For 6 crystals of two elements, I computed the basal-plane product of resistivity and mean free path, c-axis Drude plasma energy, density and volume per atom with VASP 6.6.1 at the PBEsol level, and the results are collected in the following table.

| crystal | structure | basal-plane product of resistivity and mean free path (×10⁻¹⁶ Ω m²) | c-axis Drude plasma energy (eV) | density (g/cm³) | volume per atom (Å³) |
|---|---|---|---|---|---|
| FeNi3 | P4/mmm | 4.6 | 5.5 | 9.114 | 10.56 |
| Cu2Rh | CdI2 type | 6.8 | 6.2 | 10.383 | 12.26 |
| AgPt5 | P4/mmm | 4.8 | 4.6 | 19.673 | 15.24 |
| Al2Cu | P4/mmm | 10.3 | 8.9 | 4.101 | 15.86 |
| LuAg2 | I4/mmm | 15.0 | 4.6 | 11.073 | 19.53 |
| HfCd3 | I4/mmm | 13.1 | 5.0 | 10.525 | 20.34 |

Among these crystals, the volume per atom reaches its maximum of 20.34 Å³ for HfCd3 and its minimum of 10.56 Å³ for FeNi3. Crystals with a larger basal-plane product of resistivity and mean free path mostly have a larger volume per atom as well. Cu2Rh does not fit this tendency: its basal-plane product of resistivity and mean free path is larger than that of AgPt5 (6.8 ×10⁻¹⁶ Ω m² against 4.8 ×10⁻¹⁶ Ω m²), yet its volume per atom is smaller (12.26 Å³ against 15.24 Å³).